Maximum atomic spin moment and gap between filled and empty levels for point defects in crystals that contain rubidium

Below are 8 point defects in crystals that contain rubidium with their maximum atomic spin moment and gap between filled and empty levels. All values come from HSE06 calculations run in VASP. Before these calculations, all structures had been relaxed with PBEsol.

\begin{tabular}{lrrrr}
\hline
crystal & crystal structure & defect & max. spin moment of an atom (μB) & gap between filled and empty levels (eV) \\
\hline
Rb4TiSe4 & P-43m & Rb interstitial, cell of 37 atoms & 0.22 & 0.6 \\
RbAuSe & Cmcm & Au vacancy, +1.5\% biaxial strain in the (001) plane, cell of 23 atoms & 0.12 & 0.0 \\
Rb2AgSb & Cmcm & 12.5\% Mg & 0.03 & 0.0 \\
Rb3Sb & P6\_3/mmc & Sn-doped, cell of 24 atoms & 0.25 & 0.2 \\
RbCl & rock salt & Rb interstitial, cell of 33 atoms & 0.01 & 0.0 \\
RbNiCl3 & P6\_3/mmc & Cr-doped, cell of 30 atoms & 3.59 & 0.7 \\
RbBr & rock salt & H interstitial, cell of 33 atoms & 0.36 & 3.8 \\
Rb2KTaO8 & I-42m & Rb vacancy, cell of 23 atoms & 0.13 & 0.0 \\
\hline
\end{tabular}

The largest maximum atomic spin moment in the table belongs to Cr-doped RbNiCl3 (3.59 μB), the smallest to the Rb interstitial in RbCl (0.01 μB). There is a general tendency for the gap between filled and empty levels to be larger in crystals where the maximum atomic spin moment is larger. An exception appears with Sn-doped Rb3Sb, whose maximum atomic spin moment of 0.25 μB exceeds that of the Rb interstitial in Rb4TiSe4 (0.22 μB). Its gap between filled and empty levels, 0.2 eV, is nevertheless smaller than that of the Rb interstitial in Rb4TiSe4, 0.6 eV.